For 16 crystals that contain lanthanum, the formation energy and volume per atom given here were computed with PET-OMAD-S, using UPET. Mean atomic masses are listed for reference. They follow from the formulas rather than from the calculations.

```
crystal,structure,formation energy (eV/atom),mean atomic mass (u),volume per atom (Å³)
La3Lu4ScS12,Pm,-1.9205,77.3,22.90
LaYPt4Si4,Cmmm,-1.0681,112.0,17.89
LaAuGe,P6_3mc,-0.9325,136.2,23.05
LaPd2As2,I4/mmm,-0.9279,100.3,19.08
LaAl2Pd2,P4/nmm,-0.8329,81.1,19.21
LaIrGe3,I4mm,-0.7496,109.8,19.47
LiLaCdAs2,Pmmm,-0.7372,81.6,21.34
LaHg,CsCl type,-0.6583,169.8,28.24
BaLaBi,Imm2,-0.6381,161.7,37.72
La2CdSi,Amm2,-0.4936,104.6,27.65
KLaSn2Te6,P4/mmm,-0.4924,118.1,36.64
LaScPb,I4/mmm,-0.4894,130.4,29.19
La2Tl,P6_3/mmc,-0.3741,160.7,31.02
La6MgSi,P4/mmm,-0.2841,110.7,29.48
La6MgGa,P4/mmm,-0.2456,115.9,30.12
LaCu,CsCl type,-0.2123,101.2,22.89
```

No crystal here exceeds BaLaBi in volume per atom, and none falls below LaYPt4Si4, whose value of 17.89 Å³ compares with 37.72 Å³ for BaLaBi. As a rule, though with exceptions, a crystal whose volume per atom is larger also has a higher mean atomic mass. Compare La3Lu4ScS12 with LaYPt4Si4. The former has the larger volume per atom, 22.90 Å³ against 17.89 Å³, but its mean atomic mass is lower, 77.3 u against 112.0 u. KLaSn2Te6 and LaHg likewise run against the tendency, since KLaSn2Te6 combines the larger volume per atom of the two, 36.64 Å³ versus 28.24 Å³, with a mean atomic mass of 118.1 u that is lower than the 169.8 u found for LaHg. The crystals La3Lu4ScS12 and LaAuGe have nearly the same volume per atom, 22.90 Å³ and 23.05 Å³, but their mean atomic mass differs clearly, at 77.3 u and 136.2 u.